## Band gap and density across crystals of space group R-3m

Here we have 12 crystals of space group R-3m, and for each one the band gap and density were calculated with PW91, using SIESTA 5.4.2.

```
crystal      band gap (eV)  density (g/cm³)
Ti                    0.00              4.6
In2SeN                0.00              7.0
W3Mo                  0.00             16.7
TiZn                  0.00              5.9
NbMoN2                0.00              8.5
MgSnO2                0.34              5.5
YAlN2                 0.73              5.1
YInN2                 1.34              6.9
ScGaN2                1.49              5.5
YGaN2                 1.57              6.3
La4Hf3TiO14           3.26              7.3
LiGaO2                3.57              4.8
```

As far as this table goes, the density and the band gap have no clear connection.